**Crystals that contain silicon and their Poisson's ratio, density and bulk modulus**

Here we compare 10 crystals that contain silicon. For each, the table gives the Poisson's ratio, density and bulk modulus. These were calculated with MACE-MPA-0, using MACE.

| crystal | Poisson's ratio | density (g/cm³) | bulk modulus (GPa) |
|---|---|---|---|
| ZrSi3O8 (Cmmm) | 0.2377 | 4.5 | 245 |
| Si7Ge5 (P3m1) | 0.2526 | 3.6 | 81 |
| Ga2Si2O7 (C2/c) | 0.2580 | 4.1 | 114 |
| SiGe7Sn2C10 (C2) | 0.2677 | 5.8 | 180 |
| BaZrAl4Si4 (P2/m) | 0.2875 | 3.6 | 71 |
| HfNiSi (half-Heusler) | 0.2969 | 9.2 | 163 |
| NiPd2IrSi4 (Pm) | 0.3114 | 8.5 | 162 |
| IrRuSi2 (P2_1) | 0.3209 | 11.1 | 281 |
| Mg2SiSnP4 (I-4) | 0.3352 | 2.9 | 77 |
| MgSiAs2 (Pna2_1) | 0.3404 | 3.5 | 66 |

Crystals with a higher bulk modulus mostly have a higher density as well. This is a tendency, not a strict rule. Compare ZrSi3O8 with HfNiSi. The bulk modulus of ZrSi3O8 is higher, 245 GPa against 163 GPa. But the density of ZrSi3O8 is lower, 4.5 g/cm³ against 9.2 g/cm³. The density is highest for IrRuSi2 (11.1 g/cm³). It is lowest for Mg2SiSnP4 (2.9 g/cm³).